Density, volume per atom and maximum atomic spin moment of crystals of space group P6/mmm

Each of the 6 crystals of space group P6/mmm in the table was calculated with PBE in VASP 6.6.1, and the columns give the density, volume per atom and maximum atomic spin moment that came out.

```
crystal,density (g/cm³),volume per atom (Å³),max. spin moment of an atom (μB)
KFe2Hg9,10.5,25.680,2.8
YMn6Si4Ge2,6.3,13.770,2.0
FeSb,8.1,18.316,2.1
ScMn6Sn6,8.0,17.427,2.3
EuGe2,7.0,23.620,6.5
ScMn6Ge6,7.3,14.164,2.1
```

Crystals with a larger volume per atom tend to have a larger maximum atomic spin moment as well, though this is not a strict rule. The tendency does not hold for KFe2Hg9 and EuGe2. The volume per atom of KFe2Hg9 is larger, 25.680 Å³ compared with 23.620 Å³, but its maximum atomic spin moment, 2.8 μB, is smaller than that of EuGe2, 6.5 μB. Averaged over the 3 crystals that contain manganese, the volume per atom is 15.120 Å³. For the remaining crystals the average is 22.539 Å³. The volume per atom spans the range from 13.770 Å³ for YMn6Si4Ge2 to 25.680 Å³ for KFe2Hg9.

Keep in mind that volumes from PBE tend to be slightly larger than measured ones, which makes the densities slightly too low.